**Calculated elastic constant C11, band gap and elastic constant C13 of crystals of 5 elements**

The table lists the elastic constant C11, band gap and elastic constant C13 of 9 crystals of 5 elements. We calculate all values with PBEsol in the unnamed plane-wave code. The band gaps here follow PBEsol, which usually gives smaller values than measurement.

| crystal | C11 (GPa) | band gap (eV) | C13 (GPa) |
|---|---|---|---|
| MgTiZnSnO6 (R3) | 291 | 2.8 | 84.99 |
| Ti2Al2Cu2PdPt (P-4m2) | 270 | 0.0 | 161.92 |
| ZrTaNbVC4 (R3m) | 561 | 0.0 | 185.85 |
| LaScFeBiO6 (R3) | 254 | 0.8 | 71.01 |
| Sr2Li2SeSF2 (P4mm) | 110 | 3.3 | 34.30 |
| BaSrHfSnO6 (P4/nmm) | 289 | 2.6 | 83.77 |
| BaSr2CaSb2O (I4mm) | 83 | 0.8 | 22.32 |
| ZnCuAgSiS4 (I-4) | 107 | 1.1 | 70.68 |
| Sr2CaGa3Si3H3 (R3) | 157 | 0.2 | 24.43 |

The highest elastic constant C13 belongs to ZrTaNbVC4 (185.85 GPa) and the lowest elastic constant C13 to BaSr2CaSb2O (22.32 GPa). A higher elastic constant C13 mostly goes with a higher elastic constant C11 in this set.

ZnCuAgSiS4 and Sr2CaGa3Si3H3 illustrate a departure: the elastic constant C13 is 70.68 GPa for ZnCuAgSiS4 and 24.43 GPa for Sr2CaGa3Si3H3, but the elastic constant C11 of ZnCuAgSiS4 (107 GPa) is lower than that of Sr2CaGa3Si3H3 (157 GPa). The 4 crystals that contain strontium have a mean elastic constant C13 of 41.20 GPa, and the remaining ones a mean elastic constant C13 of 114.89 GPa.